The following table collects change in volume per atom and distance to the site's neighbours for 14 point defects in crystals that contain arsenic. These are calculated values, obtained with PBE using GPAW 26.7.0.

\begin{tabular}{lrrrr}
\hline
crystal & crystal structure & defect & change in volume (\%) & mean distance to neighbours (Å) \\
\hline
Ga3AlAs4 & Amm2 & Be-doped, cell of 32 atoms & -1.88 & 2.30 \\
Ga2InAs3 & P3m1 & Zn-doped, cell of 24 atoms & -0.86 & 2.48 \\
GaBAs2 & P-4m2 & 25\% Si & -0.65 & 2.41 \\
PdAs2 & Pa-3 & 12.5\% S & -0.56 & 2.50 \\
Nb4AsP3 & Pmm2 & Si-doped, cell of 32 atoms & -0.25 & 2.59 \\
Al4SbAs3 & P-42m & 12.5\% Si, +1.5\% biaxial strain in the (001) plane & -0.23 & 2.53 \\
KMgAs & Pmmn & Li-doped, −3\% biaxial strain in the (100) plane, cell of 24 atoms & -0.13 & 2.74 \\
Ga6As5P & P3m1 & Si-doped, cell of 36 atoms & 0.31 & 2.37 \\
Al3GaSb2As2 & Fmm2 & Ge-doped, cell of 32 atoms & 0.66 & 2.65 \\
Ga6BiAs5 & Cm & Ge-doped, cell of 36 atoms & 0.71 & 2.52 \\
Ba4MgZnAs4 & I222 & 12.5\% Cs & 1.66 & 3.60 \\
Al2SbAs & R3m & Sn-doped, cell of 28 atoms & 2.25 & 2.81 \\
Al4SbAs2P & P3m1 & Sn-doped, cell of 32 atoms & 2.27 & 2.61 \\
In3AsP2 & P3m1 & 12.5\% Se & 2.67 & 2.77 \\
\hline
\end{tabular}

The distance to the site's neighbours of Ba4MgZnAs4 with 12.5% Cs, 3.60 Å, is the largest in the table, while that of Be-doped Ga3AlAs4, 2.30 Å, is the smallest. Crystals with a larger distance to the site's neighbours tend to have a larger change in volume per atom as well. An exception is PdAs2 with 12.5% S. Its distance to the site's neighbours (2.50 Å) is larger than that of Si-doped Ga6As5P (2.37 Å), while its change in volume per atom (-0.56 %) is smaller than that of Si-doped Ga6As5P (0.31 %). A further exception is Li-doped KMgAs compared with Ge-doped Ga6BiAs5: its distance to the site's neighbours is larger (2.74 Å against 2.52 Å), yet its change in volume per atom is smaller (-0.13 % against 0.71 %). The 6 crystals that contain gallium have a mean distance to the site's neighbours of 2.46 Å, while the others average 2.77 Å. Li-doped KMgAs and In3AsP2 with 12.5% Se have nearly the same distance to the site's neighbours (2.74 Å and 2.77 Å), but clearly different changes in volume per atom: -0.13 % and 2.67 %.